# Table of effective hole mass, elastic constant C12 and longitudinal speed of sound for crystals that contain scandium

I ran PBEsol calculations in the unnamed code for 14 crystals that contain scandium, and the table gives the effective hole mass, elastic constant C12 and longitudinal speed of sound that came out of them. I did not calculate the mean atomic mass. It comes directly from the chemical formula.

\begin{tabular}{lrrrrr}
\hline
crystal & structure & mean atomic mass (u) & hole mass (mₑ) & C12 (GPa) & longitudinal speed of sound (km/s) \\
\hline
Sc3AlInN5 & R3m & 35 & 0.6 & 128.49 & 8.6 \\
Sc2InN3 & P-3m1 & 41 & 0.4 & 112.02 & 7.9 \\
Sc2AlInO6 & R3 & 33 & 1.6 & 164.61 & 7.8 \\
Y3ScAl4In4N12 & P3m1 & 44 & 0.7 & 142.56 & 7.2 \\
YScCO & P6\_3mc & 40 & 1.1 & 91.45 & 7.2 \\
ScInO3 & R32 & 42 & 1.4 & 154.36 & 6.9 \\
Sc3Al3In5BN12 & P31m & 40 & 0.8 & 117.17 & 6.8 \\
LaSc2GaO6 & R3 & 39 & 1.8 & 147.05 & 6.8 \\
ScZnInO4 & R3m & 41 & 1.9 & 155.31 & 6.4 \\
ScAlBi2O6 & P-6m2 & 59 & 1.4 & 134.93 & 5.6 \\
Ba3Sc2O6 & I4/mmm & 54 & 1.4 & 97.30 & 5.5 \\
ScAuO2 & R-3m & 68 & 0.3 & 76.60 & 5.0 \\
ScAuGe & half-Heusler & 105 & 0.2 & 89.93 & 4.4 \\
ScI3O9 & P6\_3 & 44 & 3.3 & 25.25 & 3.4 \\
\hline
\end{tabular}

The longitudinal speed of sound ranges from 3.4 km/s for ScI3O9 to 8.6 km/s for Sc3AlInN5. A higher mean atomic mass usually goes with a lower longitudinal speed of sound here.

Sc2InN3 and LaSc2GaO6 go against this: with 41 u against 39 u, Sc2InN3 has the higher mean atomic mass, while its longitudinal speed of sound (7.9 km/s) is higher than that of LaSc2GaO6 (6.8 km/s). The same kind of exception occurs with Y3ScAl4In4N12 and Sc3Al3In5BN12. Although Y3ScAl4In4N12 has a higher mean atomic mass (44 u, versus 40 u for Sc3Al3In5BN12), its longitudinal speed of sound is higher, namely 7.2 km/s versus 6.8 km/s. Keep in mind that some of these crystals exist only on paper, and that these calculations do not show whether all of them can be made.